Calculated maximum gap near the Fermi level and distance to the site's neighbours for point defects in crystals that contain germanium

PBE calculations in VASP 6.6.1 gave the maximum gap near the Fermi level and distance to the site's neighbours listed here for 12 point defects in crystals that contain germanium.

| crystal | crystal structure | defect | max. gap near the Fermi level (eV) | mean distance to neighbours (Å) |
|---|---|---|---|---|
| Ge2SnTe2Se | P3m1 | Br-doped, cell of 24 atoms | 0.529 | 3.1503 |
| Sc2Ge2S5 | – | 20% N, sheet | 0.693 | 2.4793 |
| SiGeO4 | C2 | N-doped, cell of 36 atoms | 2.480 | 1.8524 |
| Si5Ge | P2/m | Al-doped, cell of 24 atoms | 0.422 | 2.4439 |
| HfGeO4 | Cmmm | Al-doped, cell of 24 atoms | 1.957 | 1.9710 |
| Si2GeC3 | P3m1 | P-doped, cell of 24 atoms | 0.714 | 1.9130 |
| Si13Ge3 | R3m | Sb-doped, cell of 32 atoms | 0.236 | 2.5937 |
| Si2GeN4 | Pm | 8.33% Sb | 1.888 | 2.0728 |
| Si3Ge | P-4m2 | Ga-doped, cell of 32 atoms | 0.321 | 2.4109 |
| GeSn3O8 | Immm | N-doped, cell of 24 atoms | 0.719 | 2.0871 |
| Si3Ge3N8 | Imm2 | In-doped, cell of 28 atoms | 2.256 | 2.0816 |
| GeSnTeS | R3m | P-doped, cell of 28 atoms | 0.351 | 2.7867 |

Of all entries, N-doped SiGeO4 has the largest maximum gap near the Fermi level (2.480 eV) and Sb-doped Si13Ge3 the smallest maximum gap near the Fermi level (0.236 eV). On the whole, the distance to the site's neighbours is smaller where the maximum gap near the Fermi level is larger. Br-doped Ge2SnTe2Se and Ga-doped Si3Ge are an exception. With 0.529 eV against 0.321 eV, Br-doped Ge2SnTe2Se has the larger maximum gap near the Fermi level, yet its distance to the site's neighbours of 3.1503 Å is larger than the 2.4109 Å of Ga-doped Si3Ge.